We calculated the lattice parameter c, formation energy and volume per atom of 10 crystals of space group P4_2/mnm that contain arsenic with PBE. The calculations were run in VASP 6.6.1. The results are in the table.

| crystal | c (Å) | formation energy (eV/atom) | volume per atom (Å³) |
|---|---|---|---|
| LaNi4As2 | 3.801 | -0.577 | 15.1 |
| LuMn4As2 | 3.820 | -0.403 | 14.3 |
| TbNi4As2 | 3.782 | -0.627 | 14.2 |
| YNi4As2 | 3.779 | -0.632 | 14.1 |
| ScCr4As2 | 4.024 | -0.265 | 14.0 |
| ErNi4As2 | 3.775 | -0.624 | 14.0 |
| ScNi4As2 | 3.758 | -0.585 | 13.5 |
| ZrNi4As2 | 3.752 | -0.551 | 13.4 |
| TaNi4As2 | 3.722 | -0.252 | 12.9 |
| VNi4As2 | 3.698 | -0.215 | 12.9 |

There is a trend in the table. Crystals with a larger lattice parameter c tend to have a larger volume per atom. An exception is ScCr4As2. Its lattice parameter c is larger than that of TbNi4As2, at 4.024 Å against 3.782 Å. Its volume per atom is smaller, though, at 14.0 Å³ against 14.2 Å³. The lattice parameter c is largest for ScCr4As2, at 4.024 Å. It is smallest for VNi4As2, at 3.698 Å.